**Calculated elastic constant C33 and Poisson's ratio of crystals of space group R3m**

For this exercise we take 14 crystals of space group R3m and tabulate their elastic constant C33 and Poisson's ratio, values that were calculated with PBEsol using the unnamed code.

| crystal | C33 (GPa) | Poisson's ratio |
|---|---|---|
| Mg2Cd2HgTe5 | 61.8 | 0.351 |
| ScIn3N4 | 234.3 | 0.341 |
| InCdSbS | 83.2 | 0.331 |
| BaNiIr2 | 143.6 | 0.329 |
| Hf2GeSn | 183.0 | 0.320 |
| ZnInAsSe | 105.7 | 0.304 |
| ZnAlSeN | 233.5 | 0.304 |
| In7Sb3As4 | 89.6 | 0.303 |
| GaCdSbSe | 98.3 | 0.302 |
| In5As3P2 | 110.8 | 0.294 |
| AlInAs2 | 120.7 | 0.282 |
| CsClO3 | 16.0 | 0.272 |
| NaScNCl | 111.9 | 0.241 |
| Ti2SiN | 386.1 | 0.237 |

Sorting the crystals by elastic constant C33 leaves the Poisson's ratio scattered, so within this table the two are not clearly related. Averaging the elastic constant C33 over the 4 crystals that contain nitrogen gives 241.5 GPa, compared with 101.3 GPa for the rest.